# Table of defect formation energy and maximum gap near the Fermi level for potassium vacancies

For 6 potassium vacancies, this entry gives defect formation energy and maximum gap near the Fermi level as obtained from PBE calculations in CP2K.

```
crystal  crystal structure                                                              defect  defect formation energy (eV)  max. gap near the Fermi level (eV)
KScTeS                 R3m                                         K vacancy, cell of 27 atoms                           1.8                                 0.8
KPt2Se3               R-3m                                         K vacancy, cell of 23 atoms                           2.7                                 0.9
KInS2                 R-3m                                         K vacancy, cell of 27 atoms                           3.0                                 1.9
KNbO3                 Amm2                                         K vacancy, cell of 29 atoms                           4.4                                 2.2
KAuF4               I4/mcm                                         K vacancy, cell of 23 atoms                           6.3                                 2.4
KCl                   Immm  K vacancy, −1% biaxial strain in the (110) plane, cell of 31 atoms                           1.1                                 5.2
```

Across these crystals, maximum gaps near the Fermi level and defect formation energies vary without evident connection. The maximum gap near the Fermi level ranges from 0.8 eV for the K vacancy in KScTeS to 5.2 eV for the K vacancy in KCl.

Neutral defects are assumed throughout, with energies for atoms exchanged with the pure elements.